# Overview of change in volume per atom and distance to the site's neighbours in point defects in crystals that contain aluminium

Below are the change in volume per atom and distance to the site's neighbours of 8 point defects in crystals that contain aluminium. Every value was computed with PET-MAD-S 1.6 using UPET 0.3.1.

| crystal | crystal structure | defect | change in volume (%) | mean distance to neighbours (Å) |
|---|---|---|---|---|
| Al2InN3 | Cmc2_1 | 16.7% O | 0.16 | 1.9817 |
| Al5AsP4 | I-4m2 | Ge-doped, cell of 30 atoms | 1.25 | 2.4027 |
| Ti2Al9Ni2Cu2 | P3m1 | 25% Co | −0.10 | 2.6063 |
| AlGa5P3N3 | P3m1 | C-doped, cell of 36 atoms | 0.31 | 2.0512 |
| Al3Ru4Mo | I4/mmm | Ir-doped, cell of 32 atoms | 0.20 | 2.6321 |
| Al | hcp | 1.39% In | 0.91 | 2.9157 |
| Al2GaIn3Sb6 | Cm | 16.7% Cd | −0.34 | 2.7704 |
| Ti2Al5Ag | P2 | 12.5% W | −0.58 | 2.8030 |

Of all the entries, Ge-doped Al5AsP4 comes out with the largest change in volume per atom (1.25 %) and Ti2Al5Ag with 12.5% W with the smallest change in volume per atom (−0.58 %). The table shows no clear relationship between the change in volume per atom and the distance to the site's neighbours.